### Crystals of space group P-43m, computed Debye temperature, static permittivity and Poisson's ratio

Calculations with r2SCAN in the unnamed code were carried out for 6 crystals of space group P-43m. The table gives the resulting Debye temperature, static permittivity and Poisson's ratio.

<table>
<tr><th>crystal</th><th>elastic Debye temperature (K)</th><th>static relative permittivity</th><th>Poisson's ratio</th></tr>
<tr><td>Mg3ZnSe4</td><td>262</td><td>7</td><td>0.33</td></tr>
<tr><td>ZnBe3Se4</td><td>400</td><td>8</td><td>0.24</td></tr>
<tr><td>Al3InN4</td><td>706</td><td>9</td><td>0.27</td></tr>
<tr><td>Si3SnC4</td><td>864</td><td>11</td><td>0.19</td></tr>
<tr><td>Li4Zn4AsP3</td><td>482</td><td>15</td><td>0.18</td></tr>
<tr><td>Li4Zn4As3P</td><td>425</td><td>15</td><td>0.19</td></tr>
</table>

A higher static permittivity generally goes together with a lower Poisson's ratio in this table. The tendency does not hold for Al3InN4 and ZnBe3Se4. Although the static permittivity of Al3InN4 is higher (9, compared with 8), its Poisson's ratio of 0.27 is higher than the 0.24 of ZnBe3Se4.